Density, bulk modulus and shear modulus for crystals of space group Pm: calculated values

For 8 crystals of space group Pm, the density, bulk modulus and shear modulus were calculated with MACE-MPA-0, using MACE, and are collected in the following table.

| crystal | density (g/cm³) | bulk modulus (GPa) | shear modulus (GPa) |
|---|---|---|---|
| V5Ni4Pt4Ge3 | 11.37 | 165.40 | 44.61 |
| CoPt3Ge4 | 12.20 | 150.25 | 53.64 |
| VPdPt2Si2Ge2 | 9.98 | 150.04 | 56.06 |
| ZrHfTiNbO8 | 6.58 | 137.01 | 45.96 |
| Hf3PtSi4 | 10.41 | 121.28 | 26.67 |
| CaZn3O4 | 4.56 | 106.39 | 27.72 |
| Ni3Ag3Sn2 | 9.40 | 78.22 | 23.18 |
| Si5GeSn2 | 3.89 | 73.64 | 31.25 |

Where the bulk modulus is higher, the density is mostly higher too. An exception is seen with V5Ni4Pt4Ge3 and CoPt3Ge4: V5Ni4Pt4Ge3 has the higher bulk modulus (165.40 GPa against 150.25 GPa), yet its density (11.37 g/cm³) is lower than that of CoPt3Ge4 (12.20 g/cm³).

The density is highest for CoPt3Ge4 (12.20 g/cm³) and lowest for Si5GeSn2 (3.89 g/cm³). For the 4 crystals that contain platinum, the mean density is 10.99 g/cm³. For the remaining ones, it is 6.11 g/cm³.